We report calculated outward shift of the neighbours and defect formation energy for 9 cadmium vacancies. Calculations used PET-OMat-S in UPET.

| crystal | crystal structure | defect | mean outward shift of neighbours (Å) | defect formation energy (eV) |
|---|---|---|---|---|
| Zn3Cd2SeS4 | R3m | Cd vacancy (site 2 of 2), cell of 29 atoms | -0.18 | 3.40 |
| CdZnS2 | P3m1 | Cd vacancy (site 4 of 4), cell of 47 atoms | -0.16 | 3.30 |
| ZnCdSe2 | P3m1 | Cd vacancy (site 1 of 2), cell of 31 atoms | -0.20 | 2.68 |
| Cd8TeSe7 | Cm | Cd vacancy (site 7 of 8), cell of 31 atoms | -0.10 | 3.03 |
| Cd2SeS | P3m1 | Cd vacancy (site 3 of 6), cell of 35 atoms | -0.15 | 3.09 |
| MgZn2CdS4 | Amm2 | Cd vacancy, cell of 31 atoms | -0.10 | 3.77 |
| MgCdTe2 | P3m1 | Cd vacancy, cell of 35 atoms | -0.20 | 2.33 |
| CdCu2SnTe4 | I-42m | Cd vacancy, cell of 31 atoms | -0.23 | 1.37 |
| HgCdTe2 | P3m1 | Cd vacancy, cell of 35 atoms | -0.24 | 1.98 |

Averaged over the 4 crystals that contain sulfur, the outward shift of the neighbours is -0.15 Å. The other crystals average -0.19 Å. Crystals with a higher defect formation energy tend to have a larger outward shift of the neighbours. The Cd vacancy in Zn3Cd2SeS4 deviates from this trend: its defect formation energy (3.40 eV) exceeds that of the Cd vacancy in Cd8TeSe7 (3.03 eV), yet its outward shift of the neighbours (-0.18 Å) is smaller than that of the Cd vacancy in Cd8TeSe7 (-0.10 Å). Only neutral defects are considered. Atoms added or removed are taken from or returned to the pure elements.